## The distance to the site's neighbours and change in volume per atom of point defects in crystals that contain indium

Each row of the table is one of 7 point defects in crystals that contain indium. The distance to the site's neighbours and change in volume per atom are given for each. The calculations used PBEsol and were run in VASP.

| crystal | crystal structure | defect | mean distance to neighbours (Å) | change in volume (%) |
|---|---|---|---|---|
| Eu3In4Ni4 | I-43m | 25% Zn | 2.6612 | 2.95 |
| AlIn6As5P2 | Cm | 8.33% Pb | 2.7461 | 1.67 |
| AlGa2InAs4 | Pm | 12.5% Se | 2.6192 | 1.54 |
| Ga2InAs3 | I-4m2 | Sn-doped, cell of 30 atoms | 2.6328 | 1.04 |
| InSb | I-4m2 | 6.25% Sn, −0.8% biaxial strain in the (001) plane | 3.0488 | 0.67 |
| InAg9AuSn | Pm | Mg-doped, cell of 24 atoms | 2.9198 | 0.37 |
| In4Sb3As | P3m1 | Ru-doped, cell of 32 atoms | 2.4861 | -1.62 |

In this table, knowing the distance to the site's neighbours of a crystal tells you little about its change in volume per atom. The two are not clearly linked. For Eu3In4Ni4 with 25% Zn the change in volume per atom is 2.95 %. No crystal in the table goes above that. For Ru-doped In4Sb3As it is -1.62 %, and none goes below.